Calculated values of mean nearest-neighbour distance and surface energy are given below for 14 films that contain zirconium. All calculations used PBEsol and were run in Quantum ESPRESSO.

| crystal | crystal structure | film | mean nearest-neighbour distance (Å) | surface energy (J/m²) |
|---|---|---|---|---|
| ZrHf(11-20) | WC type | 9.5 Å | 3.01 | 1.923 |
| Zr3Hf(11-20) | P-6m2 | 4.8 Å | 2.98 | 1.859 |
| CsZrBr3(10-10) | P6_3/mmc | 20.7 Å | 2.93 | 0.098 |
| Zr5Te4(110) | I4/m | 7.6 Å | 2.89 | 0.579 |
| ZrTa2(100) | I4/mmm | 6.7 Å | 2.76 | 2.325 |
| ZrAl3(100) | I4/mmm | 4.0 Å | 2.73 | 1.875 |
| ZrPdSn(110) | half-Heusler | 11.2 Å | 2.68 | 1.916 |
| ZrNi(010) | Cmcm | 9.9 Å | 2.60 | 1.746 |
| ZrRuAs(10-10) | P-62m | 17.0 Å | 2.58 | 2.312 |
| ZrTiSi2(010) | Pmc2_1 | 5.1 Å | 2.51 | 2.501 |
| Zr3CN2(001) | I4/mmm | 13.8 Å | 2.25 | 1.378 |
| ZrN(001) | rock salt | 15.9 Å | 2.24 | 1.615 |
| Zr2AlN3(001) | I4/mmm | 20.0 Å | 2.08 | 1.804 |
| ZrB12(001) | Fm-3m | 11.1 Å | 1.74 | 3.981 |

In this table there is no clear relationship between surface energy and mean nearest-neighbour distance. The highest surface energy belongs to ZrB12(001) (3.981 J/m²) and the lowest to CsZrBr3(10-10) (0.098 J/m²).